All values of minimum direct gap and birefringence in this table come from LDA calculations performed with VASP on 10 crystals of two elements. All crystal structures were relaxed beforehand with r2SCAN.

| crystal | structure | minimum direct gap (eV) | birefringence, extraordinary less ordinary index |
|---|---|---|---|
| SnS2 | Fd-3m | 1.140 | 0.0000 |
| GeO2 | rutile | 1.738 | 0.0706 |
| TiO2 | rutile | 1.768 | 0.2617 |
| ZnS | zinc blende | 1.921 | 0.0000 |
| ZnS | P6_3mc | 1.951 | 0.0111 |
| MgH2 | Pa-3 | 3.045 | 0.0000 |
| SiC | wurtzite | 3.891 | 0.0669 |
| MgH2 | rutile | 4.285 | 0.0090 |
| Si3N4 | P6_3/m | 4.365 | 0.0196 |
| SiO2 | I-42d | 5.707 | 0.0037 |

Despite nearly equal minimum direct gap (1.738 eV for GeO2, 1.768 eV for TiO2), these two crystals differ clearly in birefringence (0.0706 and 0.2617). No clear relation between the minimum direct gap and the birefringence is apparent in this table.